## Reading a table of linear thermal expansion coefficient at 300 K, entropy at 298 K and mean nearest-neighbour distance for crystals that contain rubidium

Each row of the table is one of 6 crystals that contain rubidium, and the columns give the linear thermal expansion coefficient at 300 K, entropy at 298 K and mean nearest-neighbour distance. These values were obtained by calculation with PBEsol in VASP.

<table>
<tr><th>crystal</th><th>linear thermal expansion at 300 K (×10⁻⁶/K)</th><th>entropy at 298 K (J/(K·mol of atoms))</th><th>mean nearest-neighbour distance (Å)</th></tr>
<tr><td>Cs3RbI4 (Pm-3m)</td><td>40</td><td>62.6</td><td>3.7872</td></tr>
<tr><td>RbBi2 (cubic Laves)</td><td>25</td><td>58.5</td><td>3.5646</td></tr>
<tr><td>CsRb3Cl4 (Pm-3m)</td><td>38</td><td>49.4</td><td>3.3260</td></tr>
<tr><td>RbKF2 (P4/mmm)</td><td>35</td><td>37.5</td><td>2.7371</td></tr>
<tr><td>RbAu3Se2 (P-3m1)</td><td>35</td><td>51.7</td><td>2.6476</td></tr>
<tr><td>Rb2IBrO6 (R3m)</td><td>49</td><td>31.7</td><td>2.0104</td></tr>
</table>

The largest mean nearest-neighbour distance belongs to Cs3RbI4 (3.7872 Å), the smallest to Rb2IBrO6 (2.0104 Å). Sort the rows by entropy at 298 K and the mean nearest-neighbour distance mostly climbs along with it, so a higher entropy at 298 K usually means a larger mean nearest-neighbour distance. The trend breaks for RbAu3Se2 and CsRb3Cl4: RbAu3Se2 has a higher entropy at 298 K (51.7 J/(K·mol of atoms), against 49.4 J/(K·mol of atoms) for CsRb3Cl4), but the mean nearest-neighbour distance of RbAu3Se2 is smaller, at 2.6476 Å against 3.3260 Å.